The table below lists the electron affinity, band gap and ionisation energy of 7 films with (010) faces, calculated with optB88-vdW in SIESTA 5.4.2. Before these calculations, the structures were relaxed with a different method, r2SCAN.

| crystal | crystal structure | film | electron affinity (eV) | band gap (eV) | ionisation energy (eV) |
|---|---|---|---|---|---|
| Sc3AlN4(010) | C2/m | 7.7 Å | 2.8 | 0.62 | 3.391 |
| Ge2Sb2Te5(010) | Cm | 12.0 Å | 4.1 | 0.51 | 4.603 |
| Cd5Se2S3(010) | Cm | 8.4 Å | 4.3 | 1.67 | 5.949 |
| Al4CO4(010) | Cmc2_1 | 8.6 Å | 5.2 | 0.48 | 5.687 |
| GaIn3Sb2As2(010) | Cm | 8.8 Å | 4.0 | 0.80 | 4.779 |
| MgZnO2(010) | Pmc2_1 | 22.4 Å | 3.2 | 1.82 | 5.060 |
| SnPb4Te2S3(010) | I4mm | 9.3 Å | 3.7 | 0.45 | 4.159 |

On the whole, the electron affinity follows the ionisation energy: where the ionisation energy is higher, the electron affinity is usually larger too. Compare MgZnO2(010) with Ge2Sb2Te5(010). The ionisation energy is 5.060 eV for MgZnO2(010) and 4.603 eV for Ge2Sb2Te5(010), so it is higher for MgZnO2(010), yet the electron affinity of MgZnO2(010), 3.2 eV, is smaller than the 4.1 eV of Ge2Sb2Te5(010). Sc3AlN4(010) shows the lowest ionisation energy (3.391 eV), and Cd5Se2S3(010) the highest (5.949 eV).